### Distance to the site's neighbours and maximum gap near the Fermi level of zinc-doped crystals from calculation

We calculate the distance to the site's neighbours and maximum gap near the Fermi level of 8 zinc-doped crystals with PBEsol, using VASP 6.6.1, and collect the results in the table below.

```
crystal,crystal structure,defect,mean distance to neighbours (Å),max. gap near the Fermi level (eV)
Li7NbO6,R3,"Zn-doped, cell of 28 atoms",2.101,3.542
InPS4,I-4,"Zn-doped, cell of 30 atoms",2.338,2.305
GaAlP2,P3m1,"Zn-doped, cell of 36 atoms",2.340,1.329
Al2CdS4,spinel,"Zn-doped, cell of 28 atoms",2.346,2.452
Ga3AlAs4,Pmm2,"Zn-doped, cell of 32 atoms",2.425,0.682
Al2In3As4P,R3m,"Zn-doped, cell of 30 atoms",2.475,0.430
CrCuS2,R3m,"Zn-doped, cell of 28 atoms",2.567,0.325
Na4Ag4Te2SeS,I4mm,"Zn-doped, cell of 24 atoms",3.004,0.278
```

The maximum gap near the Fermi level is largest for Zn-doped Li7NbO6, at 3.542 eV, and smallest for Zn-doped Na4Ag4Te2SeS, at 0.278 eV. Sort the table by distance to the site's neighbours, and the maximum gap near the Fermi level mostly decreases along it. Zn-doped Al2CdS4 does not fit this tendency: its distance to the site's neighbours is larger than that of Zn-doped InPS4 (2.346 Å against 2.338 Å), yet its maximum gap near the Fermi level is larger, 2.452 eV against 2.305 eV.